# Calculated minimum optical phonon frequency, maximum zone-centre phonon frequency without LO shift, minimum direct gap and longitudinal speed of sound of crystals that contain cadmium

The following table holds calculated minimum optical phonon frequency, maximum zone-centre phonon frequency without LO shift, minimum direct gap and longitudinal speed of sound for 9 crystals that contain cadmium. We run all calculations with PBEsol+D3(BJ) in SIESTA.

| crystal | min. optical phonon at Γ (cm⁻¹) | max. phonon at Γ, no LO shift (cm⁻¹) | minimum direct gap (eV) | longitudinal speed of sound (km/s) |
|---|---|---|---|---|
| Cd4HgSe5 (I-4m2) | 20.94 | 211 | 0.34 | 3.5 |
| Cd3HgSe2S2 (Pmm2) | 11.61 | 291 | 0.46 | 3.6 |
| MgCd4Se5 (I-4m2) | 31.83 | 315 | 1.01 | 3.8 |
| MgCd3Se2S2 (R3m) | 25.61 | 328 | 1.01 | 4.1 |
| Li2CdSnS4 (I-42m) | 68.23 | 450 | 1.91 | 4.2 |
| Zn4CdSe3S2 (I-4m2) | 38.72 | 321 | 1.42 | 4.6 |
| Mg4CdSe3S2 (I-4m2) | 39.56 | 381 | 2.16 | 4.7 |
| NaCdF3 (cubic perovskite) | -135.33 | 492 | 4.45 | 4.8 |
| CdSnO3 (R32) | 95.04 | 620 | 0.47 | 5.6 |

Of all crystals in the table, CdSnO3 has the highest longitudinal speed of sound (5.6 km/s) and Cd4HgSe5 the lowest (3.5 km/s). As a rule, where the longitudinal speed of sound is higher, the maximum zone-centre phonon frequency without LO shift is higher too.

Compare Zn4CdSe3S2 with MgCd3Se2S2: Zn4CdSe3S2 has the higher longitudinal speed of sound, 4.6 km/s against 4.1 km/s, while its maximum zone-centre phonon frequency without LO shift of 321 cm⁻¹ is lower than the 328 cm⁻¹ of MgCd3Se2S2. Averaging the longitudinal speed of sound gives 4.0 km/s over the 6 crystals that contain selenium and 4.9 km/s over the others.

Imaginary phonon frequencies appear as negative values below. A structure with such a value is not stable in the form we computed.